## Calculated surface energy and density of states near the Fermi level of films that contain titanium

This table collects calculated surface energy and density of states near the Fermi level for 10 films that contain titanium, obtained with PBE in FLEUR.

<table>
<tr><th>crystal</th><th>crystal structure</th><th>film</th><th>surface energy (J/m²)</th><th>DOS within 0.2 eV of the Fermi level (states/eV per atom)</th></tr>
<tr><td>TiTaC2(110)</td><td>P4/mmm</td><td>8.8 Å</td><td>1.51</td><td>0.2</td></tr>
<tr><td>TiN(110)</td><td>rock salt</td><td>9.0 Å</td><td>2.59</td><td>0.4</td></tr>
<tr><td>HfTiN2(110)</td><td>P4/mmm</td><td>8.8 Å</td><td>1.31</td><td>0.5</td></tr>
<tr><td>TiGe2(010)</td><td>Fddd</td><td>10.8 Å</td><td>1.27</td><td>0.5</td></tr>
<tr><td>TiSi(010)</td><td>Cmmm</td><td>12.6 Å</td><td>1.15</td><td>0.7</td></tr>
<tr><td>TiH2(111)</td><td>fluorite</td><td>10.2 Å</td><td>1.29</td><td>0.7</td></tr>
<tr><td>TiVSi4(110)</td><td>F222</td><td>4.1 Å</td><td>1.85</td><td>0.8</td></tr>
<tr><td>TiS(11-20)</td><td>WC type</td><td>9.8 Å</td><td>1.66</td><td>0.8</td></tr>
<tr><td>Ti2ZnSi(110)</td><td>Pmmm</td><td>6.8 Å</td><td>1.65</td><td>1.2</td></tr>
<tr><td>TiPd(001)</td><td>Pmma</td><td>9.8 Å</td><td>1.70</td><td>1.2</td></tr>
</table>

No clear trend links the density of states near the Fermi level to the surface energy here. The 3 crystals that contain silicon have a mean density of states near the Fermi level of 0.9 states/eV per atom. The others have a mean density of states near the Fermi level of 0.6 states/eV per atom.